Crystals of three elements: calculated densities

The densities given below for 11 crystals of three elements were obtained from LDA calculations performed with CP2K 2026.2. The mean atomic mass requires no calculation, being determined by the composition of each crystal.

```
crystal	structure	mean atomic mass (u)	density (g/cm³)
AlB3P4	Imm2	23	2.3
MnAlF5	Immm	25	3.6
B4SbN3	Pmm2	26	3.3
AlPS4	P-42c	31	2.3
GeSnO4	Pmn2_1	43	6.8
CoHSe2	Cmcm	54	5.7
YIn4N5	I4/m	62	8.1
CdHg3O4	Pm	97	10.9
SnPbAs2	R3m	119	6.2
Bi4Te3Se3	C2/m	146	7.9
InBiSb	P6_3/mmc	149	8.8
```

On the whole, the density tends to be higher where the mean atomic mass is higher. AlPS4 and MnAlF5 provide a counterexample. The mean atomic mass of AlPS4 is higher (31 u against 25 u), but the density of AlPS4 is lower (2.3 g/cm³ against 3.6 g/cm³). That AlPS4 is less dense than MnAlF5 in spite of its heavier atoms is explained by the room these atoms occupy: the volume per atom of AlPS4 is 22.38 Å³, against 11.67 Å³. With density defined as mean atomic mass over volume per atom, this is sufficient to reverse the order. The mean density is 2.7 g/cm³ for the 3 crystals that contain aluminium and 7.2 g/cm³ for those that do not.